The table lists elastic constant C44, elastic constant C11, mean nearest-neighbour distance and minimum optical phonon frequency for 8 crystals that contain nickel, calculated with MACE-MPA-0 in MACE 0.3.16.

```json
[
  {"crystal": "CoNiW8Si2", "structure": "P422", "C44 (GPa)": 136.7, "C11 (GPa)": 470.3, "mean nearest-neighbour distance (Å)": 2.4720, "min. optical phonon at Γ (cm⁻¹)": 58.52},
  {"crystal": "Al3NiPtIr", "structure": "P4mm", "C44 (GPa)": 98.7, "C11 (GPa)": 259.7, "mean nearest-neighbour distance (Å)": 2.5632, "min. optical phonon at Γ (cm⁻¹)": 64.14},
  {"crystal": "MnNi3Pt3Ru", "structure": "P4mm", "C44 (GPa)": 121.5, "C11 (GPa)": 325.1, "mean nearest-neighbour distance (Å)": 2.5961, "min. optical phonon at Γ (cm⁻¹)": 88.14},
  {"crystal": "Al6CoNiRu", "structure": "P3m1", "C44 (GPa)": 35.1, "C11 (GPa)": 166.4, "mean nearest-neighbour distance (Å)": 2.4474, "min. optical phonon at Γ (cm⁻¹)": 72.22},
  {"crystal": "In2Ni3Sb", "structure": "P6/mmm", "C44 (GPa)": 38.2, "C11 (GPa)": 163.6, "mean nearest-neighbour distance (Å)": 2.6386, "min. optical phonon at Γ (cm⁻¹)": 54.71},
  {"crystal": "CoNi2Cu4Pt", "structure": "P4/mmm", "C44 (GPa)": 99.5, "C11 (GPa)": 205.8, "mean nearest-neighbour distance (Å)": 2.5482, "min. optical phonon at Γ (cm⁻¹)": 99.28},
  {"crystal": "Mn2NiAg", "structure": "P4/mmm", "C44 (GPa)": 78.4, "C11 (GPa)": 169.7, "mean nearest-neighbour distance (Å)": 2.6115, "min. optical phonon at Γ (cm⁻¹)": 106.02},
  {"crystal": "FeNi2Pt", "structure": "Heusler", "C44 (GPa)": 107.0, "C11 (GPa)": 167.0, "mean nearest-neighbour distance (Å)": 2.5446, "min. optical phonon at Γ (cm⁻¹)": 135.20}
]
```

The elastic constant C44 and the minimum optical phonon frequency show no clear relation in this table.